Computed band gaps for crystals that contain cadmium

For 10 crystals that contain cadmium, the band gaps were obtained from LDA calculations in SIESTA 5.4.2 and are collected in the following table. The crystal structures had been relaxed beforehand with HSE06. Unlike the other columns, the mean atomic mass is determined by the composition alone and was not calculated.

| crystal | mean atomic mass (u) | band gap (eV) |
|---|---|---|
| HfCdO3 (R-3) | 67.78 | 2.881 |
| CdSiO3 (R-3) | 37.70 | 2.371 |
| Sc2CdO4 (R3m) | 38.05 | 2.203 |
| CdSnO3 (R-3) | 55.82 | 1.034 |
| AlCdNO (Pmc2_1) | 42.35 | 0.800 |
| CdGeP2 (I-42d) | 61.75 | 0.716 |
| GaCd2CuS4 (I-42m) | 60.79 | 0.694 |
| AlCdAgTe3 (Cm) | 105.01 | 0.350 |
| CdPb4Te5 (C2/m) | 157.92 | 0.260 |
| CdSe (P6_222) | 95.69 | 0.000 |

A tendency for the band gap to be smaller in crystals whose mean atomic mass is higher can be seen in the table. An exception is found for HfCdO3 and AlCdNO. The mean atomic mass of HfCdO3 is higher (67.78 u against 42.35 u), yet its band gap is larger (2.881 eV against 0.800 eV). Averaged over the 5 crystals that contain oxygen, the band gap is 1.858 eV. For the rest of the table, the average is 0.404 eV. The band gap ranges from 0.000 eV for CdSe to 2.881 eV for HfCdO3.